Collected below are the mean nearest-neighbour distance and elastic constant C11 of 13 crystals of space group P6/mmm, obtained from PET-OMAD-S calculations carried out with UPET 0.3.1. Unlike the other columns, the mean atomic mass requires no calculation, since it is fixed by the formula.

| crystal | mean nearest-neighbour distance (Å) | mean atomic mass (u) | C11 (GPa) |
|---|---|---|---|
| WO3 | 1.904 | 58 | 370.6 |
| HfBe5 | 2.227 | 37 | 226.2 |
| ZrBe5 | 2.240 | 23 | 211.0 |
| KYCu10 | 2.534 | 64 | 142.6 |
| SrGa2Pt3 | 2.674 | 135 | 209.8 |
| LiPt5 | 2.689 | 164 | 272.5 |
| LaGa2 | 2.742 | 93 | 139.1 |
| KYAu10 | 2.840 | 175 | 159.1 |
| KYAg10 | 2.844 | 101 | 115.5 |
| InAg | 2.858 | 111 | 107.1 |
| CaLi10Cd | 2.897 | 18 | 23.7 |
| In | 3.018 | 115 | 70.1 |
| LaHg2 | 3.072 | 180 | 116.7 |

At the upper end of the elastic constant C11 values stands WO3 with 370.6 GPa. The lower end is held by CaLi10Cd, with 23.7 GPa. Broadly speaking, mean nearest-neighbour distance and elastic constant C11 move in opposite directions: the crystals whose mean nearest-neighbour distance is larger mostly show a lower elastic constant C11. Counter to this trend, the mean nearest-neighbour distance of LiPt5 (2.689 Å) is larger than that of ZrBe5 (2.240 Å), and yet the elastic constant C11 of LiPt5 (272.5 GPa) is higher than that of ZrBe5 (211.0 GPa). In the case of LaHg2 and InAg, the trend fails as well. With 3.072 Å, the mean nearest-neighbour distance of LaHg2 is larger than that of InAg (2.858 Å), whereas the elastic constant C11 of LaHg2, at 116.7 GPa, is higher than the 107.1 GPa of InAg. The series KYCu10 142.6 GPa, KYAg10 115.5 GPa, KYAu10 159.1 GPa descends one group of the periodic table, yet the elastic constant C11 neither rises nor falls steadily along it.